# Distance to the site's neighbours and change in volume per atom of point defects in crystals that contain aluminium

Here I have collected distance to the site's neighbours and change in volume per atom for 14 point defects in crystals that contain aluminium. All values were calculated with PET-MAD-S 1.6, using UPET.

| crystal | crystal structure | defect | mean distance to neighbours (Å) | change in volume (%) |
|---|---|---|---|---|
| TiTaAl8 | P2/m | B-doped, cell of 40 atoms | 2.8750 | −0.76 |
| AlSb | zinc blende | 12.5% Te | 2.7790 | 0.20 |
| InAlSb2 | P-4m2 | 12.5% Cd, −2.25% biaxial strain in the (001) plane | 2.7723 | 0.04 |
| GaAl3As4 | C2/m | 25% Se, −1.2% biaxial strain in the (11-20) plane | 2.7662 | 0.90 |
| BaAl4 | I4/mmm | Cd-doped, −1.5% biaxial strain in the (001) plane, cell of 25 atoms | 2.7482 | 0.82 |
| Al6Sb3As2P | P31m | Sn-doped, cell of 36 atoms | 2.7144 | 1.04 |
| Al3In3Sb5As | Pmm2 | Ga-doped, cell of 24 atoms | 2.5941 | −1.66 |
| Al4CuRu | R-3m | 14.3% Zn | 2.5898 | 0.59 |
| VAlFe2 | Immm | 12.5% Zn, +2% biaxial strain in the (110) plane | 2.5443 | 1.05 |
| AlNi | CsCl type | 6.25% Zn | 2.5024 | −0.14 |
| Al2SbP | P3m1 | 25% Si | 2.4478 | 1.38 |
| Al4BSbAs4 | Cm | 12.5% Zn | 2.4351 | −0.47 |
| Sc5AlN6 | P2/m | Cd-doped, cell of 24 atoms | 2.3578 | 1.47 |
| Al5Ga3AsP7 | R3m | B-doped, cell of 48 atoms | 2.0829 | −1.98 |

B-doped TiTaAl8 has the largest distance to the site's neighbours here, at 2.8750 Å, and B-doped Al5Ga3AsP7 the smallest, at 2.0829 Å. Distance to the site's neighbours and change in volume per atom do not appear to be connected in any clear way here.

Among the 3 crystals that contain phosphorus, the mean distance to the site's neighbours is 2.4150 Å, compared with 2.6331 Å for the remaining ones. Al2SbP with 25% Si and Al4BSbAs4 with 12.5% Zn are almost equal in distance to the site's neighbours, at 2.4478 Å and 2.4351 Å, but clearly apart in change in volume per atom, at 1.38 % and −0.47 %.